What follows are calculated elastic constant C13, effective hole mass and Young's modulus for 18 crystals of three elements. I did the calculations in SIESTA at the PBEsol+D3 level.

| crystal | C13 (GPa) | hole mass (mₑ) | Young's modulus (GPa) |
|---|---|---|---|
| MgGeN2 (R-3m) | 47 | 0.66 | 374 |
| SiSnC2 (R3m) | 63 | 0.41 | 290 |
| ZnSiN2 (R3m) | 98 | 0.62 | 216 |
| AlGa2As3 (P3m1) | 37 | 0.13 | 105 |
| Mg2Zn3O5 (R3m) | 95 | 0.82 | 101 |
| SrCaS2 (P4/mmm) | 18 | 0.46 | 95 |
| Al2SbAs (P3m1) | 33 | 0.23 | 84 |
| SrMgSe2 (R-3m) | 37 | 0.34 | 83 |
| Zn4TeS3 (P3m1) | 52 | 0.28 | 70 |
| Zn3Te2S (I-4m2) | 65 | 0.24 | 65 |
| Al2SeS (P6_3mc) | 15 | 0.45 | 56 |
| Al4Se3S (P3m1) | 15 | 0.41 | 54 |
| MgZnSe2 (R3m) | 41 | 0.33 | 49 |
| Al2TeSe (R3m) | 15 | 0.31 | 46 |
| ZnCdTe2 (P3m1) | 37 | 0.21 | 44 |
| MgZnSe2 (P3m1) | 48 | 0.36 | 41 |
| Mg3Te2S (I-4m2) | 43 | 0.47 | 35 |
| Rb4HCl3 (P4/mmm) | 4 | 1.79 | 21 |

The effective hole mass ranges from 0.13 mₑ for AlGa2As3 up to 1.79 mₑ for Rb4HCl3. I can't find any clear relation between effective hole mass and Young's modulus in this table.